Calculations with r2SCAN, run in the unnamed plane-wave code, provide the surface energy and maximum atomic spin moment of the 9 films that contain iron listed below.

```
crystal            crystal structure    film  surface energy (J/m²)  max. spin moment of an atom (μB)
MgFeF4(100)                     Cmmm   6.7 Å                   0.65                              3.35
TiFeO3(10-11)                    R-3   8.3 Å                   1.27                              3.42
GaFe3(311)                Cu3Au type   5.4 Å                   2.27                              3.02
Sr2Fe2Se2OF2(100)             I4/mmm   8.0 Å                   0.82                              3.56
FeNi(110)                     P4/mmm   7.0 Å                   2.58                              3.24
FeCo8Ni3(10-10)                P-31m   3.7 Å                   2.57                              2.93
Fe3Pt(311)                Cu3Au type   5.5 Å                   2.26                              3.31
ZrFe6Ge4(0001)                  R-3m   6.6 Å                   1.52                              2.96
RbFeCl3(10-10)              P6_3/mmc  12.2 Å                   0.12                              3.55
```

Among the crystals in the table, FeNi(110) has the highest surface energy, at 2.58 J/m², while RbFeCl3(10-10) has the lowest, at 0.12 J/m². A larger maximum atomic spin moment is usually accompanied by a lower surface energy in this table. Not every crystal fits. FeNi(110) has a larger maximum atomic spin moment than ZrFe6Ge4(0001) (3.24 μB against 2.96 μB), but a higher surface energy (2.58 J/m² against 1.52 J/m²).